## Mean nearest-neighbour distance and elastic constant C12 of crystals that contain scandium

I ran MACE-MPA-0 calculations in MACE on 13 crystals that contain scandium to get their mean nearest-neighbour distance and elastic constant C12. The table gives the results.

```
crystal	structure	mean nearest-neighbour distance (Å)	C12 (GPa)
Sc4ZnCdO8	F-43m	2.097	118
Sc5InN6	P-3m1	2.262	100
TmSc	WC type	3.327	28
La3ScO6	R3	2.243	77
Y2Sc2AlN5	R3m	2.275	119
Y2Sc2O	P4/mmm	2.548	50
Sc7ZrN8	Fm-3m	2.260	101
YScIn2O6	P-3m1	2.152	140
YSc2AlO6	R3	2.015	140
Sc3AlO6	R-3	2.001	143
ScInSe3	P6_3/mmc	2.687	69
Sc2Zn4FeGe2	I4/mmm	2.592	63
Mg2Sc6C	Fm-3m	2.487	50
```

In this set the mean nearest-neighbour distance is smallest for Sc3AlO6 (2.001 Å) and largest for TmSc (3.327 Å). I see the elastic constant C12 and the mean nearest-neighbour distance moving in opposite directions in most cases: a crystal with a higher elastic constant C12 usually has a smaller mean nearest-neighbour distance. Compare Y2Sc2AlN5 with La3ScO6: the first has the higher elastic constant C12 (119 GPa against 77 GPa) and still the larger mean nearest-neighbour distance (2.275 Å against 2.243 Å).